**Data set of crystals that contain zirconium: elastic constant C12, mean nearest-neighbour distance and Debye temperature**

The elastic constant C12, mean nearest-neighbour distance and Debye temperature listed here for 14 crystals that contain zirconium are calculated values. We obtained them with PET-OMat-S in UPET.

| crystal | C12 (GPa) | mean nearest-neighbour distance (Å) | elastic Debye temperature (K) |
|---|---|---|---|
| ZrSi5SnC5 (P3) | 135.36 | 2.005 | 537.61 |
| Ba2Zr2Hf3O12 (R-3) | 108.05 | 2.134 | 400.80 |
| ZrMo2CN2 (I4/mmm) | 273.51 | 2.147 | 531.40 |
| ZrAlN2 (P-3m1) | 98.65 | 2.157 | 757.55 |
| Zr3CrMo4N8 (P3m1) | 135.46 | 2.195 | 636.61 |
| ZrVC2 (P4/mmm) | 154.68 | 2.210 | 758.29 |
| BaSrZr2O6 (P4/mmm) | 77.94 | 2.266 | 535.12 |
| ZrCoP (half-Heusler) | 103.74 | 2.464 | 486.36 |
| CaZrCo10 (P6/mmm) | 137.03 | 2.476 | 295.27 |
| ZrHfSiC (P4/mmm) | 153.38 | 2.523 | 383.74 |
| Zr4Ir7Ge6 (Im-3m) | 136.06 | 2.650 | 352.85 |
| Zr4Pt7Ge6 (Im-3m) | 137.05 | 2.696 | 183.43 |
| ZrInFeAu (P4mm) | 85.47 | 2.839 | 225.76 |
| Zr6GeBi2 (P-62m) | 77.01 | 2.876 | 272.84 |

As a rule, the mean nearest-neighbour distance is smaller where the Debye temperature is higher. This is a tendency, not a strict law. ZrVC2 and Ba2Zr2Hf3O12 go against this tendency. ZrVC2 has the higher Debye temperature of the two (758.29 K against 400.80 K), yet its mean nearest-neighbour distance (2.210 Å) is larger than that of Ba2Zr2Hf3O12 (2.134 Å). A further exception is ZrAlN2. Its Debye temperature is higher than that of ZrSi5SnC5 (757.55 K against 537.61 K), but its mean nearest-neighbour distance is larger (2.157 Å against 2.005 Å). The 3 crystals that contain nitrogen have a mean Debye temperature of 641.85 K. The others have a mean of 402.92 K. The Debye temperature ranges from 183.43 K for Zr4Pt7Ge6 to 758.29 K for ZrVC2.